### Computed values of surface energy and mean nearest-neighbour distance, films with (001) faces

For 8 films with (001) faces, we calculated the surface energy and mean nearest-neighbour distance with SevenNet-0, using SevenNet. The results are collected in the following table.

```
crystal       crystal structure    film  surface energy (J/m²)  mean nearest-neighbour distance (Å)
W2MoSi6(001)               Immm  19.4 Å                    1.9                               2.5880
ZrSi2(001)                 Cmcm   5.5 Å                    1.7                               2.5242
TiSi(001)                  Pnma   4.9 Å                    1.9                               2.4683
Co(001)                   Fd-3m   7.5 Å                    2.2                               2.3291
NiSi(001)                 P2_13  11.3 Å                    0.6                               2.3180
Ta4N5(001)                 I4/m   6.4 Å                    1.3                               2.0964
ScAlO3(001)                C2/m  12.8 Å                    0.9                               1.9323
FeB(001)                   Pnma   4.0 Å                    2.6                               1.8935
```

There is no clear connection between the surface energy and the mean nearest-neighbour distance of these crystals. Looking at the surface energy column, the values range from 0.6 J/m² for NiSi(001) up to 2.6 J/m² for FeB(001).